### Calculated minimum direct gap, density and mean nearest-neighbour distance of crystals of four elements

Calculations with PBEsol, performed in Quantum ESPRESSO, provide the minimum direct gap, density and mean nearest-neighbour distance of 9 crystals of four elements, which are shown in the table.

```
crystal     structure  minimum direct gap (eV)  density (g/cm³)  mean nearest-neighbour distance (Å)
Cs2GePbBr6      Fm-3m                     0.87            4.681                                3.007
MgCdTeSe         P3m1                     0.76            4.672                                2.641
ZnCdTeSe         Pmm2                     0.48            5.697                                2.562
KAl2TlCl8        Cmmm                     3.72            3.158                                2.502
AlGaBP3          Imm2                     0.69            3.245                                2.193
Ba2TaInO6       Fm-3m                     4.39            7.823                                2.187
K3SeO4F        I4/mcm                     4.20            3.084                                2.120
CaZnCdO3         P3m1                     0.58            4.900                                2.081
Y2TaNbO8        P-4m2                     2.39            5.513                                2.009
```

The minimum direct gap does not follow the mean nearest-neighbour distance in any evident way here.